## Crystals of space group R-3: elastic constant C12 and heat capacity at 300 K from calculation

The table lists the calculated elastic constant C12 and heat capacity at 300 K of 12 crystals of space group R-3, obtained at the PBEsol level with VASP 6.6.1.

| crystal | C12 (GPa) | isobaric heat capacity at 300 K (J/(K·mol of atoms)) |
|---|---|---|
| CaSnB2O6 | 93 | 16 |
| CaZnC2O6 | 91 | 16 |
| SrSnB2O6 | 86 | 16 |
| ZnSiO3 | 163 | 17 |
| CaMgGe2O6 | 85 | 19 |
| ZnGeO3 | 161 | 19 |
| NaSbO3 | 94 | 19 |
| TiZnO3 | 173 | 20 |
| CdTiO3 | 156 | 20 |
| MgPdF6 | 0 | 20 |
| ZrCdO3 | 157 | 20 |
| ZnPdF6 | 7 | 21 |

Knowing the elastic constant C12 of a crystal here said little about its heat capacity at 300 K. The elastic constant C12 ranged from 0 GPa for MgPdF6 to 173 GPa for TiZnO3.